**Crystals of space group P4/mbm that contain fluorine compared by volume per atom and formation energy**

Here are 17 crystals of space group P4/mbm that contain fluorine. Their volume per atom and formation energy were calculated with PBE+U in VASP 6.6.1. The mean atomic mass needs no calculation, just the formula.

| crystal | volume per atom (Å³) | mean atomic mass (u) | formation energy (eV/atom) |
|---|---|---|---|
| Rb3VF7 | 18.8 | 40.0 | −3.124 |
| Cs2RbVF7 | 20.9 | 48.7 | −3.122 |
| K3VF7 | 16.9 | 27.4 | −3.122 |
| Na3VF7 | 14.0 | 23.0 | −2.976 |
| CsRb2CrF7 | 19.3 | 44.4 | −2.970 |
| Cs3MnF7 | 21.1 | 53.3 | −2.921 |
| CsRb2MnF7 | 19.1 | 44.7 | −2.917 |
| K3MnF7 | 16.5 | 27.7 | −2.909 |
| RbK2MnF5 | 19.3 | 34.8 | −2.867 |
| Cs3MnF5 | 24.7 | 61.0 | −2.854 |
| Rb3MnF5 | 21.2 | 45.1 | −2.844 |
| Rb2KMnF5 | 20.7 | 40.0 | −2.829 |
| RbK2FeF5 | 19.0 | 34.9 | −2.801 |
| Cs3CoF5 | 24.1 | 61.4 | −2.699 |
| K3NiF5 | 17.8 | 30.1 | −2.613 |
| Cs3NiF5 | 23.7 | 61.4 | −2.602 |
| Rb3NiF5 | 20.3 | 45.6 | −2.597 |

Cs3MnF5 tops the table in volume per atom with 24.7 Å³, while Na3VF7 sits at the bottom with 14.0 Å³. A higher mean atomic mass usually goes with a larger volume per atom.

Rb3VF7 and RbK2MnF5 go against this: Rb3VF7 has the higher mean atomic mass (40.0 u vs 34.8 u), yet its volume per atom is smaller (18.8 Å³ vs 19.3 Å³). Rb2KMnF5 and CsRb2MnF7 go against the trend too. The mean atomic mass is higher for CsRb2MnF7 (44.7 u against 40.0 u), but the volume per atom of CsRb2MnF7 is smaller (19.1 Å³ against 20.7 Å³).